Values of minimum direct gap, effective electron mass and effective hole mass across crystals of four elements

This table holds the minimum direct gap, effective electron mass and effective hole mass for 8 crystals of four elements. None of it is measured: the numbers were computed with BLYP, using SIESTA. We did not relax the structures again here. They come from an earlier relaxation with PBE. No calculation is needed for the mean atomic mass: it follows from the chemical formula.

| crystal | minimum direct gap (eV) | electron mass (mₑ) | mean atomic mass (u) | hole mass (mₑ) |
|---|---|---|---|---|
| Zn2Cd3HgTe6 (P3m1) | 0.34 | 0.04 | 120 | 0.135 |
| Al4GaAs4P (R3m) | 1.34 | 0.11 | 51 | 0.218 |
| MgZn4Se4S (R3m) | 1.49 | 0.13 | 63 | 0.327 |
| ScAlGa2O6 (R3) | 3.45 | 0.37 | 31 | 2.173 |
| NaHf2HO5 (Cm) | 3.03 | 0.64 | 51 | 1.633 |
| Al2GeSnO6 (R3) | 2.02 | 0.73 | 34 | 1.913 |
| Y2Ni2BiSb (R3m) | 1.05 | 0.78 | 104 | 0.215 |
| NaZr2HO5 (Cm) | 3.31 | 1.44 | 32 | 1.681 |

The largest minimum direct gap belongs to ScAlGa2O6, with 3.45 eV, and the smallest minimum direct gap to Zn2Cd3HgTe6, with 0.34 eV. If you sort by effective hole mass, you will see the minimum direct gap climb along with it for most of the crystals, though not for every one. For Al2GeSnO6 and NaHf2HO5 the rule breaks down. The effective hole mass is 1.913 mₑ for Al2GeSnO6 and 1.633 mₑ for NaHf2HO5, while the minimum direct gap is 2.02 eV for Al2GeSnO6 and 3.03 eV for NaHf2HO5, so the minimum direct gap of Al2GeSnO6 is smaller. The 4 crystals that contain oxygen have a mean minimum direct gap of 2.95 eV. The others average 1.05 eV.

Calculations of this kind do not tell us whether all of these crystals can be made, and some of them exist only on paper.